I ran LDA calculations in VASP for 6 crystals of space group Pm, and the table collects the resulting density and volume per atom. No calculation lies behind the mean atomic mass. The formula fixes it.

| crystal | density (g/cm³) | mean atomic mass (u) | volume per atom (Å³) |
|---|---|---|---|
| Sn4SeS3 | 5.770 | 81.25 | 23.4 |
| Ga3AlN4 | 5.569 | 36.52 | 10.9 |
| Zr2Se3S | 5.463 | 75.24 | 22.9 |
| GaAl3N4 | 4.102 | 25.84 | 10.5 |
| Si3C | 2.645 | 24.07 | 15.1 |
| Si7C | 2.570 | 26.08 | 16.9 |

The mean atomic mass and the volume per atom largely move in step: the higher the one, the larger the other, as a rule. The tendency does not hold for Ga3AlN4 compared with Si3C. Although the mean atomic mass of Ga3AlN4 is higher (36.52 u against 24.07 u), its volume per atom, 10.9 Å³, is smaller than the 15.1 Å³ of Si3C.

For GaAl3N4 and Si7C, the mean atomic masses of 25.84 u and 26.08 u are practically the same, while the volumes per atom of 10.5 Å³ and 16.9 Å³ differ clearly. The volumes per atom range from 10.5 Å³ for GaAl3N4 up to 23.4 Å³ for Sn4SeS3.